Calculated band gap, entropy at 298 K and Grüneisen parameter of crystals that contain arsenic

For 8 crystals that contain arsenic we calculated the band gap, entropy at 298 K and Grüneisen parameter with PBEsol, using Quantum ESPRESSO 7.5. The results are collected in the table below.

```
crystal,structure,band gap (eV),entropy at 298 K (J/(K·mol of atoms)),Grüneisen parameter at 300 K
LiCdAs,half-Heusler,0.0,34.67,1.317
NiAs2,Pa-3,0.0,28.99,1.556
MgNiAs,half-Heusler,0.0,30.55,1.906
Li2MgZnAs2,P-4m2,1.0,28.41,1.266
La4AsP3,Pm-3m,0.0,34.58,1.469
LaAs,rock salt,0.0,38.79,1.489
Al3As2P,I-4m2,1.3,25.50,0.512
SrZnAsF,P4/nmm,0.7,34.11,1.408
```

MgNiAs shows the largest Grüneisen parameter (1.906) and Al3As2P the smallest (0.512). In general, the band gap tends to be smaller where the Grüneisen parameter is larger. This tendency is not without exceptions. SrZnAsF has a larger Grüneisen parameter than LiCdAs (1.408 against 1.317), yet its band gap is larger (0.7 eV against 0.0 eV).